Calculated ionisation energy, energy above the bulk, band gap and electron affinity of sheets that contain nitrogen

The 10 sheets that contain nitrogen in the table below were treated with PBE+D3(BJ) in GPAW, and their calculated ionisation energy, energy above the bulk, band gap and electron affinity are listed.

| crystal | form | ionisation energy (eV) | energy above the bulk (J/m²) | band gap (eV) | electron affinity (eV) |
|---|---|---|---|---|---|
| ZrSnN2Cl2 | 2 layers | 7.049 | 0.262 | 1.4 | 5.7 |
| TiBrN | single layer | 6.237 | 0.285 | 0.6 | 5.6 |
| In2NCl | 2 layers | 5.789 | 0.388 | 1.0 | 4.8 |
| ZrBrN | 2 layers | 6.399 | 0.256 | 1.8 | 4.6 |
| ZrHfN2Cl2 | 2 layers | 6.581 | 0.289 | 2.0 | 4.5 |
| ZrHf3N4Cl4 | 2 layers | 6.570 | 0.289 | 2.1 | 4.4 |
| HfNCl | 2 layers | 6.162 | 0.250 | 2.2 | 4.0 |
| HfBrN | single layer | 6.095 | 0.252 | 2.1 | 4.0 |
| BiAsN2F2 | 2 layers | 6.030 | 0.317 | 2.3 | 3.7 |
| B4PN3 | 2 layers | 5.986 | 0.313 | 2.8 | 3.2 |

- At 5.7 eV, the electron affinity of ZrSnN2Cl2 is the largest in the set. The smallest value, 3.2 eV, belongs to B4PN3.
- In general, the electron affinity tends to be smaller where the band gap is larger.
- This tendency is not without exceptions. ZrSnN2Cl2 has a larger band gap than TiBrN (1.4 eV against 0.6 eV), yet its electron affinity is larger (5.7 eV against 5.6 eV).